GPAW 26.7.0 calculations with PBEsol supplied the band gaps of the 17 crystals of space group R3 that contain germanium tabulated below. The geometries used here come from an earlier relaxation with PBE. Only the formula is needed for the mean atomic mass, which is therefore not a result of the calculations.

| crystal | mean atomic mass (u) | band gap (eV) |
|---|---|---|
| MgZnSiGeO6 | 29 | 3.3 |
| Mg2TiGeO6 | 27 | 3.2 |
| Ca2TiGeO6 | 30 | 3.1 |
| TiBe2GeO6 | 23 | 3.0 |
| Si3Ge3N8 | 30 | 2.8 |
| MgZnGe2O6 | 33 | 2.7 |
| MgCdGe2O6 | 38 | 2.1 |
| MgZnGeSnO6 | 38 | 2.1 |
| TiCd2GeO6 | 44 | 2.1 |
| Zr3Ge3N8 | 43 | 1.1 |
| Ge3Sn3N8 | 49 | 0.4 |
| Si3Ge | 39 | 0.3 |
| Co3PtSi3Ge | 66 | 0.0 |
| Ru4GeSn3 | 104 | 0.0 |
| Co3NiGe4 | 66 | 0.0 |
| Pd4Si3Ge | 73 | 0.0 |
| Co4Si3Ge | 49 | 0.0 |

Among the 8 crystals that contain oxygen, the band gap averages 2.7 eV. The remaining crystals average 0.5 eV. The mean atomic mass and the band gap mostly move in opposite directions in this table. Against the trend, MgZnSiGeO6 combines a higher mean atomic mass than TiBe2GeO6 (29 u versus 23 u) with a larger band gap (3.3 eV versus 3.0 eV).